**Calculated minimum direct gaps of crystals that contain niobium**

Consider the following 7 crystals that contain niobium. Their minimum direct gaps were calculated using GPAW 26.7.0 at the r2SCAN level, and the results are given in the table. The crystal structures had been relaxed beforehand with PBE+D3(BJ). The mean atomic mass listed here is fixed by the formula and is not part of the computed data.

```
crystal    structure  minimum direct gap (eV)  mean atomic mass (u)
ScNbP2I2          Pm                    0.957                 75.60
ScNbP2Br2         Pm                    1.028                 59.94
Nb2O5           C2/m                    3.290                 37.97
Nb2O5           C2/c                    3.175                 37.97
NbS2Cl2         C2/m                    1.576                 45.59
Nb2O5         P2_1/m                    3.280                 37.97
NbAlBr2N2         Pm                    2.280                 51.28
```

At one end of the range of minimum direct gaps stands Nb2O5 (C2/m), with 3.290 eV. At the other end is ScNbP2I2, with 0.957 eV. Crystals with a higher mean atomic mass tend, on the whole, to have a smaller minimum direct gap. Compare NbAlBr2N2 with NbS2Cl2. The mean atomic mass of NbAlBr2N2 is higher (51.28 u against 45.59 u), while its minimum direct gap is larger (2.280 eV against 1.576 eV). If we group together the 3 crystals that contain oxygen, their minimum direct gaps average 3.248 eV. The other crystals average 1.460 eV.